### Calculated values for crystals of two elements, density and volume per atom

For 9 crystals of two elements we calculated the density and volume per atom with PBE, using the unnamed plane-wave code. The results are collected in the table below. The mean atomic mass in the table is not a calculated result. It follows directly from the formula.

```
crystal   structure  density (g/cm³)  mean atomic mass (u)  volume per atom (Å³)
Mg2O           Pmm2             1.69                 21.54                 21.19
AlO        wurtzite             1.79                 21.49                 19.94
BP4          P4/mmm             2.50                 26.94                 17.92
AlO5         P6/mmm             3.59                 17.83                  8.25
Ba3Mn    Cu3Au type             4.22                116.73                 45.95
Sn2I         rutile             4.94                121.44                 40.81
Ga7As         Fm-3m             6.09                 70.37                 19.17
AgSb7            P1             6.54                120.02                 30.45
Be3Au2        P-3m1             9.94                 84.20                 14.07
```

The highest density in the table belongs to Be3Au2, and the lowest density belongs to Mg2O. Sorting by mean atomic mass and by density gives broadly similar orders, since crystals with a higher mean atomic mass tend to have a higher density.

Sn2I and Be3Au2 go against this tendency. The mean atomic mass of Sn2I (121.44 u) is higher than that of Be3Au2 (84.20 u), yet its density (4.94 g/cm³) is lower than the density of Be3Au2 (9.94 g/cm³). Why is Sn2I less dense than Be3Au2 when its atoms are heavier? They are spread out more, at 40.81 Å³ per atom compared with 14.07 Å³, and with density being mean atomic mass over volume per atom, the volume difference wins. Mg2O and AlO5 are a further exception. The mean atomic mass is higher for Mg2O (21.54 u) than for AlO5 (17.83 u), but the density does not follow, since 1.69 g/cm³ for Mg2O is lower than 3.59 g/cm³ for AlO5. Mg2O has heavier atoms than AlO5, yet it is less dense. This follows from the volume per atom, 21.19 Å³ for Mg2O against 8.25 Å³ for AlO5, because density is mean atomic mass divided by volume per atom.